Here are 13 crystals of three elements. The minimum optical phonon frequency, density and maximum zone-centre phonon frequency without LO shift in each row come from PBEsol calculations run in the unnamed plane-wave code.

\begin{tabular}{lrrrr}
\hline
crystal & structure & min. optical phonon at Γ (cm⁻¹) & density (g/cm³) & max. phonon at Γ, no LO shift (cm⁻¹) \\
\hline
CaRu2O6 & P-31m & 146.3 & 5.04 & 632.8 \\
Ga7Sb6As & R3m & 26.7 & 5.54 & 246.4 \\
CaZn3Ga & I4mm & 69.3 & 5.56 & 221.5 \\
ScInO3 & R32 & 155.6 & 5.67 & 610.7 \\
Ti3NbN4 & Pm-3m & 197.7 & 6.30 & 583.4 \\
GeSn3O8 & Pmmm & 84.5 & 6.69 & 792.1 \\
In3Ag5Se4 & Cm & -34.1 & 7.28 & 235.0 \\
MoSiAs & P4/nmm & 128.4 & 7.30 & 453.9 \\
TiWGe & R3m & -92.2 & 10.74 & 283.4 \\
HfNbMo2 & P2/m & 120.0 & 11.33 & 229.8 \\
CuAuSn & I4/mmm & 40.5 & 11.83 & 182.7 \\
Ta2VN3 & R32 & 229.7 & 12.65 & 640.5 \\
LuPt4P2 & P4\_2/mnm & 25.3 & 15.28 & 397.2 \\
\hline
\end{tabular}

Between the density and the minimum optical phonon frequency there is no clear pattern here. The density ranges from 5.04 g/cm³ for CaRu2O6 up to 15.28 g/cm³ for LuPt4P2. In the table, imaginary phonon frequencies are listed as negative numbers. So any row with a negative value describes a structure that is not stable in this form.